# Electron affinity and band gap of films that contain tellurium

Calculated electron affinity and band gap of 11 films that contain tellurium (HISS, the unnamed code). The crystal structures had been relaxed with HSE06 before these calculations.

| crystal | crystal structure | film | electron affinity (eV) | band gap (eV) |
|---|---|---|---|---|
| Ag2GeTeS2(010) | Imm2 | 17.8 Å | 4.39 | 1.46 |
| ZnTe(11-20) | P6_422 | 7.1 Å | 3.87 | 1.55 |
| Ga2In2Te5S(010) | Cm | 8.3 Å | 3.85 | 2.35 |
| Ga2GeTe(110) | I-42d | 16.8 Å | 3.81 | 1.32 |
| Sn2Te5(100) | C2/m | 17.5 Å | 3.76 | 1.40 |
| Sc2TeS2(010) | Immm | 7.6 Å | 3.70 | 2.40 |
| In2GeTe(110) | I-42d | 9.0 Å | 3.64 | 1.46 |
| Pb5Te3Se2(11-20) | R-3m | 8.9 Å | 3.61 | 1.61 |
| MgHgTe2(110) | I-42d | 6.8 Å | 3.48 | 2.53 |
| TeO2(100) | P2_12_12_1 | 10.7 Å | 3.36 | 4.51 |
| Mg2CdHgTe4(11-20) | P3m1 | 6.9 Å | 3.33 | 2.82 |

Of all entries, TeO2(100) has the largest band gap and Ga2GeTe(110) the smallest band gap, at 4.51 eV and 1.32 eV. On the whole, the electron affinity is smaller where the band gap is larger. The trend does not hold for Ga2In2Te5S(010) and In2GeTe(110). Ga2In2Te5S(010) has the larger band gap, 2.35 eV against 1.46 eV, but its electron affinity is larger, 3.85 eV against 3.64 eV. Mean band gap: 1.41 eV for the 3 crystals that contain germanium, 2.40 eV for the rest.